The minimum direct gap and ionisation energy of films with (110) faces compared

The minimum direct gap and ionisation energy of 10 films with (110) faces were calculated with HSE06 in VASP 6.6.1, and the results are collected in the following table. Before these calculations, the structures were relaxed with PBEsol, a different method.

```
crystal,crystal structure,film,minimum direct gap (eV),ionisation energy (eV)
AlCuTe2(110),I-42d,4.2 Å,2.616,5.983
CdSe(110),zinc blende,12.9 Å,2.103,6.245
AlP(110),–,"10 Å, P at the surface",2.006,6.204
K2AgF3(110),–,"11 Å, Ag at the surface",4.428,7.570
GaAgTe2(110),I-42d,11.1 Å,2.028,5.689
Cs2WBr2Cl4(110),–,"7 Å, Br at the surface",0.466,4.816
GaCuSe2(110),I-42d,3.9 Å,2.849,6.205
SiO2(110),–,"11 Å, O at the surface",5.494,9.380
ScPdSb(110),half-Heusler,11.1 Å,0.310,3.952
RbI(110),CsCl type,9.2 Å,4.098,5.581
```

The minimum direct gap ranges from 0.310 eV for ScPdSb(110) up to 5.494 eV for SiO2(110). Broadly speaking, the crystals with a higher ionisation energy are also those with a larger minimum direct gap, though the link is a tendency rather than a rule. CdSe(110) and RbI(110) go against this tendency. CdSe(110) has the higher ionisation energy (6.245 eV against 5.581 eV), yet its minimum direct gap is smaller: 2.103 eV against 4.098 eV.